# The density and mean nearest-neighbour distance of crystals of space group P-4m2

For 8 crystals of space group P-4m2, the density and mean nearest-neighbour distance come from calculations with PBE in GPAW 26.7.0. The table collects them. The calculations do not give the mean atomic mass. It is derived from the formula of each crystal.

<table>
<tr><th>crystal</th><th>density (g/cm³)</th><th>mean atomic mass (u)</th><th>mean nearest-neighbour distance (Å)</th></tr>
<tr><td>BaNa2Sr3Li2H12</td><td>3.07</td><td>23.6</td><td>2.095</td></tr>
<tr><td>AlGaIn2P4</td><td>3.96</td><td>56.3</td><td>2.450</td></tr>
<tr><td>Si5Ge6Sn</td><td>4.14</td><td>57.9</td><td>2.457</td></tr>
<tr><td>Cs2Li2BrCl3</td><td>3.14</td><td>58.2</td><td>2.721</td></tr>
<tr><td>AlIn3P4</td><td>4.14</td><td>61.9</td><td>2.509</td></tr>
<tr><td>Cs2Ge2Br3Cl3</td><td>3.80</td><td>75.7</td><td>2.946</td></tr>
<tr><td>ZnBeTe2</td><td>5.28</td><td>82.4</td><td>2.527</td></tr>
<tr><td>Cu2Ag3Au3</td><td>13.02</td><td>130.2</td><td>2.856</td></tr>
</table>

Of all crystals in the table, Cs2Ge2Br3Cl3 has the largest mean nearest-neighbour distance and BaNa2Sr3Li2H12 the smallest. As a tendency, the mean atomic mass is higher in crystals whose mean nearest-neighbour distance is larger. Compare Cs2Li2BrCl3 with AlIn3P4. The mean nearest-neighbour distance is 2.721 Å for Cs2Li2BrCl3 and 2.509 Å for AlIn3P4. The mean atomic mass is 58.2 u for Cs2Li2BrCl3 and 61.9 u for AlIn3P4, so it is lower for the crystal with the larger mean nearest-neighbour distance.

Calculations of this kind do not tell us whether each crystal can be made. Some of them exist only on paper.